This table holds calculated mean nearest-neighbour distance and maximum zone-centre phonon frequency without LO shift for 15 crystals that contain barium. The calculations used CHGNet 0.3.0 and were run in the chgnet package. Unlike the other columns, the mean atomic mass follows from the formula alone and needs no calculation.

\begin{tabular}{lrrrr}
\hline
crystal & structure & mean nearest-neighbour distance (Å) & max. phonon at Γ, no LO shift (cm⁻¹) & mean atomic mass (u) \\
\hline
BaSrMn2O6 & P-6m2 & 2.11 & 609.57 & 43.1 \\
BaZrFe2O6 & R3 & 2.08 & 636.96 & 43.6 \\
BaCaNb2O6 & P4/mmm & 2.22 & 428.61 & 45.9 \\
BaNi3O4 & Cmmm & 2.01 & 583.60 & 47.2 \\
BaSrMgO3 & Imm2 & 2.26 & 529.41 & 49.5 \\
BaSc2HfO6 & P4/mmm & 2.14 & 796.59 & 50.2 \\
Ba2NbFeO6 & Amm2 & 2.16 & 647.76 & 51.9 \\
BaSb2O6 & P-31m & 2.10 & 552.16 & 53.0 \\
BaZrO3 & cubic perovskite & 2.30 & 467.72 & 55.3 \\
BaSrZnO3 & Imm2 & 2.25 & 425.58 & 56.4 \\
Ba2HfTiO6 & P4/mmm & 2.20 & 706.02 & 59.7 \\
BaSnO3 & cubic perovskite & 2.27 & 512.14 & 60.8 \\
BaSrPdO3 & Imm2 & 2.25 & 521.32 & 63.2 \\
BaSrCdO3 & Imm2 & 2.33 & 479.76 & 64.2 \\
BaPd2P2 & P4/mmm & 2.62 & 297.21 & 82.4 \\
\hline
\end{tabular}

In this set, BaSc2HfO6 has the highest maximum zone-centre phonon frequency without LO shift and BaPd2P2 the lowest maximum zone-centre phonon frequency without LO shift, with values of 796.59 cm⁻¹ and 297.21 cm⁻¹. The mean nearest-neighbour distance and the maximum zone-centre phonon frequency without LO shift tend to move in opposite directions in this set. The tendency does not hold for BaSc2HfO6 and BaNi3O4. With 2.14 Å against 2.01 Å, BaSc2HfO6 has the larger mean nearest-neighbour distance, but its maximum zone-centre phonon frequency without LO shift, 796.59 cm⁻¹, is higher than that of BaNi3O4, 583.60 cm⁻¹. For BaCaNb2O6 the maximum zone-centre phonon frequency without LO shift is 428.61 cm⁻¹ and for Ba2HfTiO6 it is 706.02 cm⁻¹, a clear difference, even though their mean nearest-neighbour distance values, 2.22 Å and 2.20 Å, are nearly the same.